## Table of volume per atom, bulk modulus and minimum optical phonon frequency for crystals of three elements

Here we collect the volume per atom, bulk modulus and minimum optical phonon frequency of 17 crystals of three elements. The values come from calculations with PBEsol, run in VASP.

| crystal | structure | volume per atom (Å³) | bulk modulus (GPa) | min. optical phonon at Γ (cm⁻¹) |
|---|---|---|---|---|
| Ti2RuSi2 | P4/mbm | 14.28 | 185.91 | 64 |
| HfTiSi4 | F222 | 14.85 | 149.82 | 160 |
| LuZrHf2 | Pmm2 | 22.86 | 91.51 | 69 |
| TaRhRu2 | P4/mmm | 14.28 | 303.53 | 132 |
| TlCu4S3 | P4/mmm | 16.74 | 59.74 | 32 |
| KCuS2 | Cmcm | 28.62 | 20.05 | 19 |
| ZrPdSi | P-62m | 16.14 | 174.57 | 98 |
| Hf2CN | P4/mmm | 11.76 | 275.15 | 158 |
| SiPb3O | Pm-3m | 23.56 | 66.47 | −78 |
| YAgO2 | P6_3/mmc | 16.13 | 117.30 | 30 |
| HfSiC2 | P6_3mc | 12.98 | 173.75 | 46 |
| Al3PN2 | Cmc2_1 | 13.00 | 151.47 | 166 |
| Cu3SbTe4 | Pm-3m | 22.93 | 72.27 | 30 |
| Na6SeS2 | I4/mmm | 23.93 | 28.05 | 81 |
| GaNi2As | Pmc2_1 | 13.18 | 146.90 | 95 |
| V2AlC | R-3m | 11.94 | 174.32 | 177 |
| InNi2Au | P4/mmm | 14.15 | 169.89 | 101 |

There is an inverse trend between the volume per atom and the bulk modulus. Crystals with a larger volume per atom mostly show a lower bulk modulus. ZrPdSi and GaNi2As break the pattern. The volume per atom is 16.14 Å³ for ZrPdSi and 13.18 Å³ for GaNi2As. The bulk modulus is 174.57 GPa for ZrPdSi and 146.90 GPa for GaNi2As, so that of ZrPdSi is higher. Among these crystals, 3 contain sulfur. Their mean volume per atom is 23.10 Å³. For the rest it is 15.86 Å³. KCuS2 has the largest volume per atom in the table, 28.62 Å³. Hf2CN has the smallest, 11.76 Å³. TaRhRu2 and InNi2Au have nearly the same volume per atom, 14.28 Å³ and 14.15 Å³. Their bulk modulus differs clearly: 303.53 GPa against 169.89 GPa. The table lists imaginary frequencies as negative numbers. Any such mode means the structure is not stable as given.